Listed below are change in volume per atom and distance to the site's neighbours for 14 point defects in crystals that contain tellurium. None of the values is measured, since all come from CHGNet 0.3.0 calculations in the chgnet package.

```
crystal     crystal structure                                             defect  change in volume (%)  mean distance to neighbours (Å)
Sn4Te2SeS5                 Cm                                              25% I                  1.65                             3.34
Ba2TeS                   R-3m  25% As, −0.75% biaxial strain in the (0001) plane                  1.80                             3.29
SnPbTeSe                  R3m                                             25% Sb                 -0.84                             3.22
PbTe                rock salt                         Sb-doped, cell of 32 atoms                 -0.47                             3.14
GaInCu2Te4                I-4                         Pb-doped, cell of 32 atoms                  1.98                             3.07
ZnHg2Te3                 Imm2                                           6.67% Bi                  0.98                             2.84
AgInTe2                 I-42d                         Bi-doped, cell of 32 atoms                 -1.27                             2.83
Cd2TeS                   P3m1   11.1% Sb, +3% biaxial strain in the (0001) plane                  0.88                             2.81
Mg3Zn5Te8                Pmm2                         Ag-doped, cell of 32 atoms                  0.65                             2.79
Cd4TeSe3                 P3m1                                           8.33% Sb                  1.16                             2.79
MgCd3Te4                  R3m                                           6.25% As                 -1.29                             2.64
HgCdTe2                  P3m1                                           11.1% Al                 -0.58                             2.64
ZnHgTeS                   R3m                                           14.3% As                 -1.73                             2.48
BeTe              zinc blende                                            12.5% S                 -5.09                             2.22
```

The distance to the site's neighbours ranges from 2.22 Å for BeTe with 12.5% S to 3.34 Å for Sn4Te2SeS5 with 25% I. Crystals with a larger distance to the site's neighbours tend to have a larger change in volume per atom. The trend does not hold for SnPbTeSe with 25% Sb relative to Cd4TeSe3 with 8.33% Sb. The distance to the site's neighbours is larger for SnPbTeSe with 25% Sb (3.22 Å) than for Cd4TeSe3 with 8.33% Sb (2.79 Å). The change in volume per atom of SnPbTeSe with 25% Sb (-0.84 %) is nonetheless smaller than that of Cd4TeSe3 with 8.33% Sb (1.16 %). A mean distance to the site's neighbours of 3.12 Å is found for the 3 crystals that contain selenium. The other crystals give a mean of 2.80 Å.